**Crystals that contain oxygen and their effective electron mass and band gap**

Calculations with r2SCAN+SOC in the unnamed plane-wave code provided the effective electron mass and band gap for the 9 crystals that contain oxygen in the following table. Mean atomic masses were obtained from the formulas, not from the calculations.

```
crystal,structure,electron mass (mₑ),band gap (eV),mean atomic mass (u)
Ba2HfPbO6,P4/mmm,0.216,0.833,76
K2ScBO4,F-43m,0.471,3.621,25
Ba2CaTeO6,Fm-3m,0.480,4.174,54
VAg3O4,I-42m,0.673,0.826,55
ZrO2,P4_2/nmc,0.836,4.598,41
BaHf2PbO6,P4/mmm,1.043,3.142,80
AgTcO4,I4_1/a,1.105,1.668,45
WMoSn2O10,Pm,1.497,1.542,48
MoSnO5,Pmc2_1,1.503,1.664,42
```

The effective electron mass ranges from 0.216 mₑ for Ba2HfPbO6 to 1.503 mₑ for MoSnO5. Between effective electron mass and mean atomic mass, the table shows no evident trend. A close match in effective electron mass does not mean a close match in mean atomic mass: K2ScBO4 and Ba2CaTeO6 have 0.471 mₑ and 0.480 mₑ, but 25 u and 54 u. Averaged over the 3 crystals that contain barium, the effective electron mass is 0.580 mₑ, compared with 1.014 mₑ for the rest.